**Calculated mean nearest-neighbour distance, density and minimum optical phonon frequency of crystals of space group Cmmm**

For 10 crystals of space group Cmmm, the table lists the mean nearest-neighbour distance, density and minimum optical phonon frequency as computed with PBE. I ran all calculations in CP2K 2026.2.

```
crystal  mean nearest-neighbour distance (Å)  density (g/cm³)  min. optical phonon at Γ (cm⁻¹)
TiCO4                                  1.748             4.00                             −768
Al4CuRh                                2.542             4.52                             −108
Nb2Se5                                 2.520             4.58                              −48
TiNbO4                                 2.005             4.99                              113
TiGeSe4                                2.556             5.02                              −55
Ta2S5                                  2.383             5.07                              −99
SiGeO4                                 1.826             5.10                              173
ZrNb3O8                                2.055             5.58                              −67
TiMo                                   2.680             7.45                              169
TaMo                                   2.759            13.66                              169
```

Of all entries, SiGeO4 has the highest minimum optical phonon frequency (173 cm⁻¹) and TiCO4 the lowest (−768 cm⁻¹). Crystals with a higher minimum optical phonon frequency tend to have a higher density as well. Compare Nb2Se5 and Ta2S5. The minimum optical phonon frequency of Nb2Se5 is higher (−48 cm⁻¹ against −99 cm⁻¹), but its density is lower (4.58 g/cm³ against 5.07 g/cm³), contrary to the tendency. Measured volumes are usually slightly smaller than those from PBE, so measured densities are usually slightly higher. The table lists the computed phonon frequencies, with imaginary ones written as negative values. A structure with such a frequency is not stable in the form I considered.